The following table holds calculated values of the ionisation energy and band gap for 9 films with (001) faces. The calculations were done with PW91 in GPAW. All structures used here had first been relaxed with PBEsol.

| crystal | crystal structure | film | ionisation energy (eV) | band gap (eV) |
|---|---|---|---|---|
| Ti2SeO3(001) | – | 9 Å, Se at the surface | 6.689 | 1.656 |
| PbTe(001) | rock salt | 16.1 Å | 4.414 | 0.861 |
| ZrTiO4(001) | P2/c | 12.7 Å | 6.132 | 2.270 |
| MnWO4(001) | P2/c | 5.0 Å | 5.765 | 1.613 |
| MnO2(001) | rutile | 5.7 Å | 5.724 | 0.167 |
| Li2HIO(001) | Pnma | 13.0 Å | 5.852 | 3.839 |
| PbSe(001) | rock salt | 12.2 Å | 4.415 | 0.875 |
| ZnO(001) | rock salt | 10.7 Å | 5.143 | 0.853 |
| SiO2(001) | P4_32_12 | 4.6 Å | 6.283 | 1.829 |

The ionisation energy and the band gap broadly rise together: the crystals with a higher ionisation energy mostly have a larger band gap. An exception is seen with Ti2SeO3(001) and Li2HIO(001): Ti2SeO3(001) has the higher ionisation energy (6.689 eV against 5.852 eV), yet its band gap (1.656 eV) is smaller than that of Li2HIO(001) (3.839 eV).

A further exception is found for MnO2(001) and PbTe(001): MnO2(001) has the higher ionisation energy (5.724 eV against 4.414 eV), yet its band gap is smaller than that of PbTe(001) (0.167 eV against 0.861 eV). The ionisation energy is almost equal for MnWO4(001) (5.765 eV) and Li2HIO(001) (5.852 eV), whereas the band gap differs clearly, at 1.613 eV against 3.839 eV.